The following values of lattice parameter a, formation energy and density for 9 crystals of space group P-3m1 that contain germanium are calculated, not measured. The calculations used vdW-DF-C09 as implemented in SIESTA. The mean atomic mass is not a calculated result but follows directly from the formula.

```
crystal	a (Å)	mean atomic mass (u)	formation energy (eV/atom)	density (g/cm³)
Al2Ge2S5	3.621	40	-0.89	3.500
Ga2Ge2S5	3.653	49	-0.70	4.305
LaAl2Ge2	4.312	68	-0.50	5.016
Ga2Ge2Se5	3.834	76	-0.41	5.695
Sc2GeSb2Se7	3.949	80	-0.89	5.290
GeSnSe4	3.781	85	-0.27	5.784
Ga2Ge2Te5	4.119	103	-0.18	6.349
Sc2GeSb2Te7	4.198	108	-0.57	5.913
GeSnTe4	4.320	117	-0.09	6.564
```

As a rule, though not always, a higher formation energy comes with a higher density. Ga2Ge2Se5 and Sc2GeSb2Te7 run against this trend. The formation energy of Ga2Ge2Se5 is higher (-0.41 eV/atom versus -0.57 eV/atom), while its density is lower (5.695 g/cm³ versus 5.913 g/cm³). Splitting the table, the 3 crystals that contain tellurium give a mean formation energy of -0.28 eV/atom, while the others give -0.61 eV/atom.